# Elastic constant C33 and transverse speed of sound of crystals of space group R3

The table below lists the elastic constant C33 and transverse speed of sound of 14 crystals of space group R3. All values were calculated with MACE-MPA-0+D3(BJ) in MACE.

```
crystal,C33 (GPa),transverse speed of sound (km/s)
Li2TaSbO6,123.2,2.523
Al3GaSe6,131.0,2.437
ZnCdSn2O6,179.8,2.507
Cd2SiSnO6,196.6,2.700
YGaIn2O6,204.4,3.069
Lu2GaInO6,205.8,2.824
ScAl2Ga2In3O12,226.2,3.757
Sc4Al2GaInO12,250.1,4.334
HfZnCdGeO6,251.3,3.378
LaYScAlO6,262.3,3.998
Zr3Si3N8,269.6,3.823
GdAl2GaO6,274.5,3.695
Ga5BN6,321.7,4.130
ScAl3O6,330.1,5.415
```

- There is a general tendency for the elastic constant C33 and the transverse speed of sound to rise together, so a higher elastic constant C33 usually comes with a higher transverse speed of sound.
- GdAl2GaO6 and Sc4Al2GaInO12 go against this tendency. GdAl2GaO6 has the higher elastic constant C33 of the two (274.5 GPa against 250.1 GPa), but its transverse speed of sound (3.695 km/s) is lower than that of Sc4Al2GaInO12 (4.334 km/s).
- Among these crystals, the elastic constant C33 is highest for ScAl3O6 (330.1 GPa) and lowest for Li2TaSbO6 (123.2 GPa).